Results for crystals that contain tellurium: longitudinal speed of sound and Debye temperature

Below are calculated values for 10 crystals that contain tellurium. The table gives the longitudinal speed of sound and Debye temperature, computed with PET-OMAD-S in UPET.

\begin{tabular}{lrr}
\hline
crystal & longitudinal speed of sound (km/s) & elastic Debye temperature (K) \\
\hline
LiIn2AgTe4 (I-4) & 3.086 & 167.63 \\
LiAlTe2 (I-42d) & 3.269 & 177.98 \\
GaInHgTe4 (I-4) & 2.734 & 156.67 \\
LiCu2AgTe2 (P-3m1) & 3.248 & 173.34 \\
Zn6HgTe7 (R3m) & 3.487 & 197.90 \\
Zn2Sn2TeSe3 (P4/mmm) & 3.813 & 232.21 \\
PtPbTeSe (R3m) & 2.782 & 134.37 \\
Zn2HgTeSe2 (P3m1) & 3.492 & 197.01 \\
Mg2ZnCd2Te5 (R3m) & 3.368 & 169.69 \\
Mg2BeCd2Te5 (R3m) & 3.456 & 178.32 \\
\hline
\end{tabular}

As a tendency, the longitudinal speed of sound is higher in crystals whose Debye temperature is higher. Compare LiAlTe2 with Mg2ZnCd2Te5. The Debye temperature is 177.98 K for LiAlTe2 and 169.69 K for Mg2ZnCd2Te5. The longitudinal speed of sound is 3.269 km/s for LiAlTe2 and 3.368 km/s for Mg2ZnCd2Te5, so it is lower for the crystal with the higher Debye temperature. Of the crystals in the table, 4 contain zinc. They average 199.20 K in Debye temperature. The remaining crystals average 164.72 K. Zn2Sn2TeSe3 has the highest Debye temperature in the table, 232.21 K. PtPbTeSe has the lowest, 134.37 K.